Table: density of states near the Fermi level, work function and mean nearest-neighbour distance for films with (001) faces

The table below lists the density of states near the Fermi level, work function and mean nearest-neighbour distance of 9 films with (001) faces, which I calculated with PBEsol in the unnamed plane-wave code.

| crystal | crystal structure | film | DOS within 0.2 eV of the Fermi level (states/eV per atom) | work function (eV) | mean nearest-neighbour distance (Å) |
|---|---|---|---|---|---|
| AlAu2(001) | I4/mmm | 4.4 Å | 0.432 | 4.84 | 2.7356 |
| Hf2Cu(001) | I4/mmm | 22.0 Å | 1.107 | 4.02 | 2.7870 |
| Al2Co3Si(001) | – | 12 Å, Si at the surface | 0.824 | 5.08 | 2.3955 |
| Ti2VSi2Ge(001) | – | 9 Å, V at the surface | 0.951 | 4.43 | 2.4975 |
| WSi2(001) | I4/mmm | 15.6 Å | 0.362 | 4.55 | 2.5655 |
| LuScS2(001) | – | 11 Å, Sc at the surface | 0.611 | 2.88 | 2.5741 |
| ZrSi(001) | Pnma | 10.6 Å | 0.690 | 3.93 | 2.5611 |
| MoSi2(001) | – | 8 Å, Si at the surface | 0.530 | 4.48 | 2.5219 |
| MnSi(001) | P2_13 | 8.9 Å | 0.567 | 4.34 | 2.3095 |

In this set, the work function and the mean nearest-neighbour distance appear to vary independently of each other. I find the largest mean nearest-neighbour distance for Hf2Cu(001), at 2.7870 Å, and the smallest for MnSi(001), at 2.3095 Å.